The entries of the following table give the elastic constant C13, elastic constant C12 and density of 10 crystals that contain scandium, as computed with MACE-MPA-0 in MACE.

| crystal | C13 (GPa) | C12 (GPa) | density (g/cm³) |
|---|---|---|---|
| ScInS2 (R3m) | 19.7 | 23 | 4.06 |
| LiScO2 (P4_12_12) | 37.6 | 55 | 2.62 |
| ScBN2 (R3m) | 149.9 | 297 | 3.41 |
| ScFeO3 (R3c) | 102.6 | 141 | 4.36 |
| ScAl3O6 (P-3m1) | 122.1 | 167 | 3.70 |
| ScGa4Mo2 (I4/mmm) | 87.9 | 121 | 7.45 |
| La2YScO6 (P3m1) | 78.9 | 167 | 5.82 |
| Sc2AlBiO6 (R-3) | 64.9 | 133 | 5.54 |
| ScGa3Cu4O8 (P-3m1) | 83.4 | 68 | 5.52 |
| ScAlAsN (P3m1) | 62.6 | 92 | 3.66 |

On the whole, the elastic constant C12 follows the elastic constant C13, with crystals of higher elastic constant C13 mostly showing a higher elastic constant C12. The trend does not hold for every pair. For ScGa4Mo2 the elastic constant C13 is 87.9 GPa, higher than the 78.9 GPa of La2YScO6, but the elastic constant C12 of ScGa4Mo2 is 121 GPa, which is lower than the 167 GPa found for La2YScO6. Likewise, ScGa3Cu4O8 does not follow the tendency when set beside Sc2AlBiO6. Its elastic constant C13 of 83.4 GPa is higher than the 64.9 GPa of Sc2AlBiO6, while its elastic constant C12, at 68 GPa, is lower than the 133 GPa of Sc2AlBiO6. Among all entries, the highest elastic constant C12 is found for ScBN2 and the lowest elastic constant C12 for ScInS2, with values of 297 GPa and 23 GPa respectively.